# Table: volume per atom, formation energy and density for crystals that contain selenium

We ran PBE+D3(BJ) calculations in GPAW on 9 crystals that contain selenium and collected their volume per atom, formation energy and density in the table below. Keep in mind that the mean atomic mass is fixed by the formula and is not an output of the calculations.

\begin{tabular}{lrrrrr}
\hline
crystal & structure & volume per atom (Å³) & formation energy (eV/atom) & mean atomic mass (u) & density (g/cm³) \\
\hline
P2Se2O & P4/nmm & 16.4 & -0.108 & 47.18 & 4.768 \\
WMo2Se3S3 & Cm & 18.5 & -0.826 & 78.76 & 7.052 \\
Nb2PdSe3S3 & Cm & 19.8 & -0.820 & 69.48 & 5.828 \\
Ta2ReMoSe8 & P3m1 & 20.4 & -0.600 & 106.32 & 8.640 \\
Ta2Se3S & Pm & 20.6 & -0.908 & 105.15 & 8.460 \\
Pt2SnSe5S & Cm & 21.3 & -0.397 & 103.98 & 8.121 \\
Ga2SeS & Cm & 23.2 & -0.645 & 62.62 & 4.484 \\
Sb2Se3 & R-3m & 26.1 & -0.271 & 96.09 & 6.105 \\
Bi2TeSe2 & C2/m & 29.9 & -0.344 & 140.70 & 7.811 \\
\hline
\end{tabular}

No crystal in the table has a density above that of Ta2ReMoSe8 (8.640 g/cm³) or below that of Ga2SeS (4.484 g/cm³). Where the mean atomic mass is higher, the density is usually higher too. Take Bi2TeSe2 (mean atomic mass 140.70 u, density 7.811 g/cm³) and Ta2Se3S (mean atomic mass 105.15 u, density 8.460 g/cm³). The first has the higher mean atomic mass, but its density is lower, which goes against the trend. It may look odd that Bi2TeSe2 is less dense than Ta2Se3S while its atoms are heavier. The explanation is the volume per atom: 29.9 Å³ for Bi2TeSe2 against 20.6 Å³ for Ta2Se3S. Since density is mean atomic mass over volume per atom, the extra room more than makes up for the heavier atoms.